## Crystals of two elements: mean nearest-neighbour distance and density

For 7 crystals of two elements, we calculated mean nearest-neighbour distance and density with PBEsol in Quantum ESPRESSO 7.5. The results are in the table. The column with mean atomic mass needs no calculation. The formula fixes it.

| crystal | mean nearest-neighbour distance (Å) | density (g/cm³) | mean atomic mass (u) |
|---|---|---|---|
| FeSi (NiAs type) | 2.3346 | 6.368 | 42 |
| Si3Sn (P-3m1) | 2.4130 | 3.629 | 51 |
| NbCo2 (cubic Laves) | 2.4831 | 9.559 | 70 |
| Si3Pb (C2/m) | 2.4139 | 5.049 | 73 |
| Ti3Mo5 (C2/m) | 2.6471 | 8.441 | 78 |
| InAu (WC type) | 2.8017 | 11.847 | 156 |
| TaAu (CsCl type) | 2.8256 | 18.068 | 189 |

The highest density is found for TaAu (18.068 g/cm³), the lowest density for Si3Sn (3.629 g/cm³). In most cases, the crystal with the higher density also has the larger mean nearest-neighbour distance. FeSi and Si3Sn break the trend. With 6.368 g/cm³, the density of FeSi is higher than the 3.629 g/cm³ of Si3Sn. The mean nearest-neighbour distance of FeSi is smaller, though: 2.3346 Å against 2.4130 Å. Crystals that contain silicon (3 of them) average 5.015 g/cm³ in density, the rest 11.979 g/cm³.